Calculated surface energy and mean nearest-neighbour distance of films that contain scandium

The table lists the surface energy and mean nearest-neighbour distance of 10 films that contain scandium. The values were calculated with r2SCAN in the unnamed plane-wave code.

| crystal | crystal structure | film | surface energy (J/m²) | mean nearest-neighbour distance (Å) |
|---|---|---|---|---|
| ScAl2GaP4(110) | P4/mmm | 12.9 Å | 0.6 | 2.494 |
| Sc5GeTe4(100) | I4/m | 4.6 Å | 0.8 | 2.767 |
| ScTaO4(010) | P2/c | 5.7 Å | 1.0 | 1.913 |
| YScInN3(110) | I4mm | 7.0 Å | 1.0 | 2.248 |
| ScPdSb(110) | half-Heusler | 8.9 Å | 1.3 | 2.660 |
| MgSc2N(10-10) | P6_3/mmc | 5.5 Å | 1.4 | 2.359 |
| ScAuSn(110) | half-Heusler | 20.7 Å | 1.5 | 2.773 |
| YSc2In2N5(100) | C2/m | 9.4 Å | 2.4 | 2.173 |
| ScOs2(10-10) | P6_3/mmc | 8.9 Å | 2.6 | 2.609 |
| Sc4AlGaN6(010) | C2/m | 4.6 Å | 3.2 | 2.095 |

Of the crystals in the table, ScAuSn(110) has the largest mean nearest-neighbour distance, at 2.773 Å. ScTaO4(010) has the smallest, at 1.913 Å. The surface energy does not follow the mean nearest-neighbour distance in any clear way here.